r2SCAN calculations in VASP gave the elastic constant C13 and lattice parameter a listed here for 6 crystals of space group P4_2/mmc. The mean atomic mass was derived from the formula alone.

| crystal | mean atomic mass (u) | C13 (GPa) | a (Å) |
|---|---|---|---|
| NiO | 37.3 | 170 | 2.79 |
| NiS | 45.4 | 91 | 3.29 |
| NiSe | 68.8 | 87 | 3.49 |
| PdSe | 92.7 | 90 | 3.67 |
| SnSe | 98.8 | 30 | 3.84 |
| PtSe | 137.0 | 108 | 3.67 |

The highest elastic constant C13 was found for NiO, at 170 GPa. The lowest elastic constant C13 was that of SnSe, at 30 GPa. A tendency showed between lattice parameter a and elastic constant C13: as one rose, the other mostly fell. PtSe and NiSe did not fit the tendency. PtSe had the larger lattice parameter a, 3.67 Å against 3.49 Å, and still the higher elastic constant C13, 108 GPa against 87 GPa. The series NiSe 87 GPa, PdSe 90 GPa, PtSe 108 GPa replaced one element by the next in its group, and each step raised the elastic constant C13.